We consider 9 crystals of three elements. Their formation energy, volume per atom and degree of spin polarisation near the Fermi level were calculated with VASP 6.6.1 at the PBE level and are listed below.

<table>
<tr><th>crystal</th><th>structure</th><th>formation energy (eV/atom)</th><th>volume per atom (Å³)</th><th>degree of spin polarisation (%)</th></tr>
<tr><td>Zn4CuO5</td><td>R3m</td><td>-1.213</td><td>12.26</td><td>37.8</td></tr>
<tr><td>V2FeRu</td><td>P4/mmm</td><td>-0.206</td><td>12.82</td><td>41.8</td></tr>
<tr><td>FeNiPt</td><td>Imm2</td><td>-0.169</td><td>12.97</td><td>48.5</td></tr>
<tr><td>Cr2GaCo</td><td>Heusler</td><td>0.163</td><td>12.77</td><td>60.6</td></tr>
<tr><td>CoCuPt2</td><td>P-6m2</td><td>-0.082</td><td>13.83</td><td>62.0</td></tr>
<tr><td>GaFe2P</td><td>P2_1</td><td>-0.291</td><td>11.89</td><td>72.5</td></tr>
<tr><td>Fe3Co2Pt</td><td>P-3m1</td><td>-0.046</td><td>12.47</td><td>73.9</td></tr>
<tr><td>SmAuSi</td><td>P4/nmm</td><td>-0.553</td><td>22.31</td><td>76.5</td></tr>
<tr><td>MoSnO4</td><td>Cmmm</td><td>-1.668</td><td>12.22</td><td>88.0</td></tr>
</table>

The highest degree of spin polarisation near the Fermi level is found for MoSnO4 and the lowest for Zn4CuO5. The formation energy does not follow the degree of spin polarisation near the Fermi level in any evident way here.